Calculated minimum direct gaps of crystals that contain sulfur

For 17 crystals that contain sulfur, the minimum direct gaps were calculated with vdW-DF-cx using VASP and are given below. Before these calculations, all structures had been relaxed with PBE+D3(BJ). The mean atomic mass is not a calculated result but follows directly from the formula.

```json
[
  {"crystal": "ZrHf2TiS8 (P2/m)", "mean atomic mass (u)": 62.71, "minimum direct gap (eV)": 0.29},
  {"crystal": "In3Se2S (Cm)", "mean atomic mass (u)": 89.08, "minimum direct gap (eV)": 0.42},
  {"crystal": "In2SeS (P-3m1)", "mean atomic mass (u)": 85.17, "minimum direct gap (eV)": 0.48},
  {"crystal": "InBi2SbTe4S2 (Pm)", "mean atomic mass (u)": 122.91, "minimum direct gap (eV)": 0.50},
  {"crystal": "ZrTiSeS5 (Pm)", "mean atomic mass (u)": 47.30, "minimum direct gap (eV)": 0.62},
  {"crystal": "InS (R3m)", "mean atomic mass (u)": 73.44, "minimum direct gap (eV)": 0.65},
  {"crystal": "MoSeS (P-6m2)", "mean atomic mass (u)": 68.99, "minimum direct gap (eV)": 0.91},
  {"crystal": "ZrHf2S6 (C2/m)", "mean atomic mass (u)": 71.17, "minimum direct gap (eV)": 0.96},
  {"crystal": "WMo2S6 (Cm)", "mean atomic mass (u)": 63.12, "minimum direct gap (eV)": 0.96},
  {"crystal": "Mo3SeS5 (Cm)", "mean atomic mass (u)": 58.57, "minimum direct gap (eV)": 0.97},
  {"crystal": "In2S3 (P-3m1)", "mean atomic mass (u)": 65.16, "minimum direct gap (eV)": 1.03},
  {"crystal": "Mo2Se3S (P2/m)", "mean atomic mass (u)": 76.81, "minimum direct gap (eV)": 1.10},
  {"crystal": "WMoSe2S2 (P3m1)", "mean atomic mass (u)": 83.64, "minimum direct gap (eV)": 1.46},
  {"crystal": "WTeS (P6_3mc)", "mean atomic mass (u)": 114.50, "minimum direct gap (eV)": 1.46},
  {"crystal": "W2MoSe3S3 (Cm)", "mean atomic mass (u)": 88.52, "minimum direct gap (eV)": 1.51},
  {"crystal": "MoS2 (P6_3/mmc)", "mean atomic mass (u)": 53.36, "minimum direct gap (eV)": 1.71},
  {"crystal": "MoS2 (R3m)", "mean atomic mass (u)": 53.36, "minimum direct gap (eV)": 1.77}
]
```

The largest minimum direct gap belongs to MoS2 (R3m) (1.77 eV). The smallest belongs to ZrHf2TiS8 (0.29 eV). No clear link between the mean atomic mass and the minimum direct gap is apparent in these data. The mean minimum direct gap is 1.30 eV for the 8 crystals that contain molybdenum and 0.71 eV for all others.